Crystals that contain zirconium: formation energy, density and mean nearest-neighbour distance

Using MACE 0.3.16 with MACE-MPA-0, we computed the formation energy, density and mean nearest-neighbour distance of 10 crystals that contain zirconium. The table gives the values. The column for mean atomic mass came from the formula alone, not from the calculations.

```
crystal	formation energy (eV/atom)	mean atomic mass (u)	density (g/cm³)	mean nearest-neighbour distance (Å)
ZrHfZn2 (P4mm)	-0.162	100.1	8.955	2.82
Zr2VRu3Si3 (Amm2)	-0.808	69.0	7.490	2.53
ZrHfNi4Si4 (Cmmm)	-0.802	61.7	7.477	2.39
ZrNi3Si3Ge (Pm)	-0.426	53.0	6.170	2.36
Zr3O (P6_322)	-1.435	72.4	6.576	2.29
Zr2NbN3 (C2/m)	-1.480	52.9	7.433	2.26
BaSrZrSnO6 (Pmm2)	-2.856	53.1	6.008	2.24
BaZr2PbO6 (P4mm)	-2.963	62.3	6.768	2.22
Zr2HfTiO8 (P-4m2)	-3.392	44.7	6.572	2.04
ZrHf2TiO8 (Pm)	-3.491	52.0	7.460	2.03
```

Crystals with a larger mean nearest-neighbour distance mostly had a higher formation energy as well, though not in every case. Comparing Zr2VRu3Si3 with ZrNi3Si3Ge gave an exception. Zr2VRu3Si3 had a larger mean nearest-neighbour distance, 2.53 Å against 2.36 Å, and still a formation energy that was lower, -0.808 eV/atom against -0.426 eV/atom. The largest mean nearest-neighbour distance in the table was found for ZrHfZn2, at 2.82 Å. The smallest mean nearest-neighbour distance was that of ZrHf2TiO8, at 2.03 Å.